**Calculated Young's modulus, minimum optical phonon frequency and elastic constant C12 of crystals of space group P6/mmm**

The following values of the Young's modulus, minimum optical phonon frequency and elastic constant C12 refer to 8 crystals of space group P6/mmm and were obtained from PBEsol calculations performed with SIESTA 5.4.2.

```
crystal,Young's modulus (GPa),min. optical phonon at Γ (cm⁻¹),C12 (GPa)
MgB2,302.9,358,63.1
ScH2Cl,88.6,65,45.0
LiZnC12,171.0,48,120.9
WB2,384.9,212,160.1
WO3,288.7,-266,90.1
TaB2,521.0,410,157.8
LuH2Cl,74.8,13,40.2
YH2Cl,61.3,-40,37.4
```

Among the crystals listed, WB2 has the highest elastic constant C12, at 160.1 GPa, and YH2Cl the lowest, at 37.4 GPa. Taken as a whole, the data suggest that a higher elastic constant C12 is usually accompanied by a higher Young's modulus. LiZnC12 and MgB2 illustrate that the relation is not strict: LiZnC12 has the higher elastic constant C12 of the two (120.9 GPa against 63.1 GPa), yet the lower Young's modulus (171.0 GPa against 302.9 GPa). The 3 crystals that contain chlorine have a mean elastic constant C12 of 40.9 GPa, against 118.4 GPa for the remaining entries.

The phonon frequencies are listed in the table. By convention, an imaginary frequency is given as a negative number, and any such frequency shows that the structure is unstable in this form.